For 14 point defects in crystals that contain indium, the table reports the defect formation energy and maximum shift of a host atom, computed at the MACE-MPA-0 level in MACE 0.3.16.

```
crystal      crystal structure                                                      defect  defect formation energy (eV)  max. shift of a host atom (Å)
AlIn5N6                   P3m1                            O interstitial, cell of 37 atoms                        -1.047                          0.671
Hf2InPt2Sb               I-42d                           Li interstitial, cell of 25 atoms                        -0.313                          0.068
AlGa2InP4                P-4m2                         In-on-Ga antisite, cell of 32 atoms                         0.519                          0.143
MnInCu4                 P6_3mc           In-on-Cu antisite (site 2 of 2), cell of 36 atoms                         0.874                          0.124
Ga3In2As4P                 R3m  As-on-In antisite (next to 1 As and 3 P), cell of 30 atoms                         1.524                          0.059
La2InNi2                P4/mbm                                In vacancy, cell of 29 atoms                         1.599                          0.273
Ga3In2Sb2P3                R3m                  P vacancy (next to 4 Ga), cell of 29 atoms                         1.623                          1.757
GaInSbAs                    Pm                  In vacancy (site 2 of 3), cell of 23 atoms                         1.842                          0.364
AlIn3AsP3                  R3m                                 P vacancy, cell of 31 atoms                         2.250                          0.473
In3AsPN                   P3m1         In vacancy (next to 1 As and 3 P), cell of 35 atoms                         2.797                          0.502
Al5GaIn2N8                P3m1           In-on-Al antisite (site 5 of 5), cell of 48 atoms                         3.027                          0.220
AlInP2                     R3m                  Al vacancy (site 2 of 4), cell of 47 atoms                         3.790                          0.137
YSc2In2N5                 C2/m                         In-on-Sc antisite, cell of 30 atoms                         4.368                          0.073
InAuO2                    R-3m                         Au-on-In antisite, cell of 28 atoms                         4.452                          0.122
```

These data do not suggest a clear dependence of the maximum shift of a host atom on the defect formation energy. Within the table, the defect formation energy is highest for the Au-on-In antisite in InAuO2, at 4.452 eV, and lowest for the O interstitial in AlIn5N6, at -1.047 eV. Only neutral defects are included, and the energies assume that atoms are exchanged with the pure elements.